### Table of net spin moment per atom and degree of spin polarisation near the Fermi level for crystals that contain iron

This table holds calculated net spin moment per atom and degree of spin polarisation near the Fermi level for 7 crystals that contain iron, obtained with r2SCAN+rVV10 in VASP. The mean atomic mass needed no calculation beyond the formula.

```
crystal                    mean atomic mass (u)  net moment per atom (μB)  degree of spin polarisation (%)
Sc2Al3Fe (R-3m)                            37.8                     0.337                             25.8
Sr2NbFeO6 (P4/mmm)                         42.0                     0.474                             47.7
Ba2NbFeO6 (P4/mmm)                         51.9                     0.475                             52.9
Y2Al3Fe (R-3m)                             52.4                     0.414                             18.2
BiFeO3 (cubic perovskite)                  62.6                     0.794                             44.4
Fe3Pd (Cu3Au type)                         68.5                     2.294                             70.6
FeCo2Te4 (C2/m)                            97.7                     0.358                             14.4
```

Of all entries, the degree of spin polarisation near the Fermi level was highest for Fe3Pd (70.6 %) and lowest for FeCo2Te4 (14.4 %). As a tendency, crystals with a higher degree of spin polarisation near the Fermi level also showed a larger net spin moment per atom. One exception was Sc2Al3Fe: its degree of spin polarisation near the Fermi level was higher than that of Y2Al3Fe (25.8 % against 18.2 %), yet its net spin moment per atom was smaller (0.337 μB against 0.414 μB).